Table of change in volume per atom and distance to the site's neighbours for point defects in crystals that contain tellurium

All values in the table were calculated with PBEsol using Quantum ESPRESSO. They cover the change in volume per atom and distance to the site's neighbours of 14 point defects in crystals that contain tellurium.

```
crystal     crystal structure                                                                defect  change in volume (%)  mean distance to neighbours (Å)
Tl2CdGeTe4              I-42m                                                              12.5% Pb                −1.482                            3.475
HgCdTe2                  P3m1                                            Li-doped, cell of 36 atoms                −1.412                            2.700
Pb2TeS                   R-3m                                             P-doped, cell of 28 atoms                −1.090                            2.897
Cd6Te2SeS3               P3m1                                            Mn-doped, cell of 36 atoms                −0.902                            2.473
CdHgTeS                  P3m1                     11.1% V, +0.8% biaxial strain in the (0001) plane                −0.533                            2.528
Mg2ZnCdTe4               P3m1                                            Al-doped, cell of 32 atoms                −0.459                            2.681
CsAuTe                   Pmma   As-doped, −2.4% biaxial strain in the (001) plane, cell of 24 atoms                 0.021                            2.428
Cd2TeSe                   R3m  Sb-doped, −2.4% biaxial strain in the (0001) plane, cell of 28 atoms                 0.270                            2.718
K9Te3H2F                P-3m1                                            Sb-doped, cell of 30 atoms                 0.672                            3.736
Hg5TeS4                 I-4m2                                                              12.5% As                 0.799                            2.551
SnPb2TeSe2               C2/m                                            Sb-doped, cell of 30 atoms                 0.822                            2.954
Cd4Te3Se                  R3m                                                              6.25% In                 1.128                            2.800
Ca2TeSe                   R3m                                                                25% Br                 1.225                            3.045
Cd2Hg5Te7                 R3m                                                                20% In                 2.182                            2.881
```

Of all entries, the distance to the site's neighbours is largest for Sb-doped K9Te3H2F, at 3.736 Å, and smallest for As-doped CsAuTe, at 2.428 Å. Sorting by change in volume per atom leaves the distance to the site's neighbours without a recognizable pattern.